This table records the band gaps calculated for 12 crystals that contain chlorine. FLEUR was used with LDA throughout. The geometries used here came from an earlier relaxation with r2SCAN+D3(BJ). The mean atomic mass was obtained from the formula of each crystal, not from the calculations.

| crystal | structure | band gap (eV) | mean atomic mass (u) |
|---|---|---|---|
| Mg3ICl5 | P31m | 4.4 | 42 |
| AuCl3 | P2_1/c | 1.1 | 76 |
| CaAg2H2Cl2 | P4/mmm | 0.0 | 47 |
| Rb2CaH2Cl2 | P4/mmm | 3.4 | 41 |
| BiSCl | Pnma | 1.7 | 92 |
| LiCl | I4/mmm | 5.4 | 21 |
| Hg3Bi2S2Cl8 | C2/m | 2.8 | 91 |
| HgCl | rock salt | 0.0 | 118 |
| BiClO | P4/nmm | 2.5 | 87 |
| Na2CaH2Cl2 | P4/mmm | 2.3 | 23 |
| K2CdCl2F2 | P4/mmm | 3.2 | 43 |
| Y2Bi2PCl | P3m1 | 0.0 | 110 |

Where the mean atomic mass was higher, the band gap was usually smaller. One counterexample was BiSCl, whose mean atomic mass of 92 u was higher than that of CaAg2H2Cl2, at 47 u. Its band gap, 1.7 eV, was nevertheless larger than the 0.0 eV found for CaAg2H2Cl2.